## Films that contain silicon, calculated density of states near the Fermi level and work function

Calculations with vdW-DF-cx in SIESTA gave density of states near the Fermi level and work function for 9 films that contain silicon, as tabulated below. All structures had been relaxed with PBE before these calculations.

| crystal | crystal structure | film | DOS within 0.2 eV of the Fermi level (states/eV per atom) | work function (eV) |
|---|---|---|---|---|
| Ba3Al2Si2(010) | Immm | 10.2 Å | 0.63 | 1.3 |
| W3MoSi8(010) | Immm | 7.9 Å | 0.62 | 4.5 |
| Sc2Pt3Si2(010) | Pbam | 4.4 Å | 0.60 | 3.6 |
| TiSiGe(110) | F222 | 8.5 Å | 0.57 | 3.9 |
| Co2NiSi6(100) | Immm | 7.6 Å | 0.54 | 4.9 |
| CoAuSi2(100) | Pmn2_1 | 5.3 Å | 0.50 | 4.5 |
| PdPtSi2(010) | Pmc2_1 | 6.1 Å | 0.48 | 4.9 |
| TiMoSi2Ge2(100) | C2 | 4.2 Å | 0.48 | 4.5 |
| Ni2SiGe(110) | Pmm2 | 9.1 Å | 0.28 | 4.6 |

Of all entries, Ba3Al2Si2(010) shows the highest density of states near the Fermi level and Ni2SiGe(110) the lowest: 0.63 states/eV per atom against 0.28 states/eV per atom. The table shows a tendency for work function to be smaller where density of states near the Fermi level is higher. An exception: Co2NiSi6(100) has a density of states near the Fermi level of 0.54 states/eV per atom against 0.48 states/eV per atom for TiMoSi2Ge2(100), so the higher value, but a work function of 4.9 eV against 4.5 eV, which is larger. Mean density of states near the Fermi level is 0.44 states/eV per atom for the 3 crystals that contain germanium and 0.56 states/eV per atom for the rest.